With PBEsol in VASP, we calculate the density of states near the Fermi level, substitution energy and change in volume per atom of 15 point defects in crystals that contain copper and list them below.

```
crystal       crystal structure                                                              defect  DOS within 0.4 eV of the Fermi level (states/eV per atom)  substitution energy (eV)  change in volume (%)
Ti2Cu                    I4/mmm                                          Hf-doped, cell of 27 atoms                                                        0.8                     0.068                   1.2
TiAl3Cu                    P3m1                                          Ag-doped, cell of 30 atoms                                                        0.6                     0.540                   1.6
Cu3Se2                  P-42_1m                                          Zn-doped, cell of 30 atoms                                                        0.5                    -0.500                   0.9
CuPt                       R-3m                                          Pd-doped, cell of 32 atoms                                                        0.5                     0.126                  -0.2
Al4CuRu                    I422                                          Zn-doped, cell of 24 atoms                                                        0.5                     0.420                   0.5
Cu2NF                     P-4m2                                           O-doped, cell of 32 atoms                                                        0.4                    -2.219                   0.7
Cu                          hcp                                          Co-doped, cell of 36 atoms                                                        0.4                     0.605                  -0.2
Al4CuPt                    R-3m                                          Sn-doped, cell of 24 atoms                                                        0.3                     0.336                   1.8
MgAl2Cu                    Cmcm                                          Co-doped, cell of 32 atoms                                                        0.3                    -0.388                  -0.6
Cu3SbS4                   I-42m                                          Si-doped, cell of 32 atoms                                                        0.3                    -1.714                  -2.8
CuAu3                Cu3Au type                                          Li-doped, cell of 32 atoms                                                        0.3                    -1.322                   0.1
Al2Cu                     P-3m1  Au-doped, +2% biaxial strain in the (0001) plane, cell of 27 atoms                                                        0.3                    -0.585                   0.7
Cu2Sb                    P4/nmm                                          Pb-doped, cell of 24 atoms                                                        0.3                     0.476                   0.8
NaCu2               cubic Laves                                          Li-doped, cell of 24 atoms                                                        0.3                    -0.018                   1.8
Ba2LaTaCu2O8             P4/mmm                                          Ga-doped, cell of 28 atoms                                                        0.1                    -2.552                   0.8
```

Here the substitution energy gives no clear guide to the change in volume per atom.

The defects are neutral, and their energies refer to atoms exchanged with the pure elements.